Worked example with crystals that contain manganese and their maximum atomic spin moments

For this exercise we took 11 crystals that contain manganese and calculated their maximum atomic spin moments with MGGAC, using VASP. The results are in the table. We did not relax the structures in this step. They had already been relaxed with PBEsol. Unlike the other columns, the mean atomic mass needed no calculation. We worked it out from the formula.

```
crystal,structure,max. spin moment of an atom (μB),mean atomic mass (u)
MnAlCo2,Heusler,3.03,50
MnCo,CsCl type,3.13,57
Mn2AlCo4Ge,P4/mmm,3.18,56
Mn2AlCo4Ge,P4/nmm,3.23,56
MnCo2Ge,Heusler,3.32,61
Mn3Pt,Cu3Au type,3.33,90
MnRu,CsCl type,3.45,78
Mn5CoPt2,I4/mmm,3.61,90
Mn2CoPt,P4/mmm,3.63,91
MnCo5Pt2,I4/mmm,3.69,92
MnNi,CsCl type,3.86,57
```

When we sorted the crystals by maximum atomic spin moment, the mean atomic mass mostly rose along with it: where the maximum atomic spin moment was larger, the mean atomic mass was usually higher too. Not all crystals followed this. Compared with Mn3Pt, MnNi had a larger maximum atomic spin moment, 3.86 μB against 3.33 μB, and still a lower mean atomic mass, 57 u against 90 u. Mn2AlCo4Ge (P4/nmm) was also an exception: its maximum atomic spin moment was larger than that of MnCo (3.23 μB against 3.13 μB), yet its mean atomic mass was lower (56 u against 57 u). Of all the crystals, MnNi had the largest maximum atomic spin moment (3.86 μB), while MnAlCo2 had the smallest (3.03 μB). We split the table into two groups. The 3 crystals that contain aluminium had a mean maximum atomic spin moment of 3.15 μB, and the rest had a mean of 3.50 μB. A close look at MnCo2Ge and Mn3Pt was useful. Their maximum atomic spin moment was almost equal, 3.32 μB and 3.33 μB, yet the mean atomic mass was 61 u for MnCo2Ge and 90 u for Mn3Pt.